**Crystals that contain hydrogen: calculated minimum direct gap and mean nearest-neighbour distance**

The following table summarises minimum direct gap and mean nearest-neighbour distance for 14 crystals that contain hydrogen. The values were computed in SIESTA 5.4.2 at the PBEsol level. The mean atomic mass follows directly from the formula of each crystal and is not a calculated result.

```
crystal	mean atomic mass (u)	minimum direct gap (eV)	mean nearest-neighbour distance (Å)
BaH2 (Pnma)	46.45	3.2	2.6360
CsCaH3 (cubic perovskite)	35.20	2.9	2.4619
Cs4NiPtH4 (P4/mmm)	78.94	0.3	2.1653
BaAlSiH (P3m1)	48.35	1.2	2.1492
LiTeH (Pmc2_1)	45.18	1.9	2.0727
LiSrH3 (cubic perovskite)	19.52	2.6	2.0418
InHF2 (P4/mmm)	38.46	1.7	1.9832
MgCdHF3 (Cmcm)	32.45	4.5	1.9073
Na2PtH6 (Fm-3m)	27.46	4.2	1.8544
LiHS (Pmc2_1)	13.34	3.2	1.7527
AlH2F (P4/mmm)	12.00	3.5	1.7433
NaHO (Cmcm)	13.33	2.9	1.4296
NaH2N (I-4)	9.75	2.0	1.4005
NaHO (R3m)	13.33	3.4	1.3867
```

For BaH2, a mean nearest-neighbour distance of 2.6360 Å is obtained, the largest in the table. The smallest, 1.3867 Å, is obtained for NaHO (R3m). A higher mean atomic mass mostly goes with a larger mean nearest-neighbour distance.

An exception is seen for Cs4NiPtH4 and BaH2: Cs4NiPtH4 has the higher mean atomic mass of the two (78.94 u against 46.45 u), yet its mean nearest-neighbour distance is smaller (2.1653 Å against 2.6360 Å). Another exception is given by BaAlSiH and CsCaH3. Although BaAlSiH has a higher mean atomic mass than CsCaH3, 48.35 u versus 35.20 u, a mean nearest-neighbour distance of 2.1492 Å is computed for it, which is smaller than the 2.4619 Å of CsCaH3.